# Progress table: volume per atom, elastic constant C12 and transverse speed of sound of crystals that contain tellurium

The table below lists the volume per atom, elastic constant C12 and transverse speed of sound I have calculated so far for 8 crystals that contain tellurium, using Stillinger-Weber in LAMMPS 22 Jul 2025.

```
crystal     structure  volume per atom (Å³)  C12 (GPa)  transverse speed of sound (km/s)
Zn3TeS2          P3m1                22.885      94.88                             2.805
Zn5Te2SeS2        R3m                23.933      83.22                             2.656
Zn6Te3SeS2       P31m                24.720      78.96                             2.619
Zn2TeSe         P-4m2                25.643      46.80                             2.409
Hg4TeSeS2        P3m1                27.730      43.17                             1.495
Zn4HgTe5          I-4                29.364      38.00                             1.744
Cd3HgTeSe3       P3m1                29.116      32.38                             1.945
Cd2TeS           P3m1                29.129      31.33                             2.186
```

I find the highest elastic constant C12 for Zn3TeS2, at 94.88 GPa, and the lowest elastic constant C12 for Cd2TeS, at 31.33 GPa. As far as I can see, the elastic constant C12 tends to run against the volume per atom: where the volume per atom is larger, the elastic constant C12 is usually lower.

The trend does not hold for Zn4HgTe5 and Cd3HgTeSe3. Although the volume per atom of Zn4HgTe5 is larger (29.364 Å³ compared with 29.116 Å³), its elastic constant C12 of 38.00 GPa is higher than the 32.38 GPa of Cd3HgTeSe3. I split the table: the mean elastic constant C12 is 68.37 GPa for the 5 crystals that contain zinc and 35.63 GPa for the remaining ones.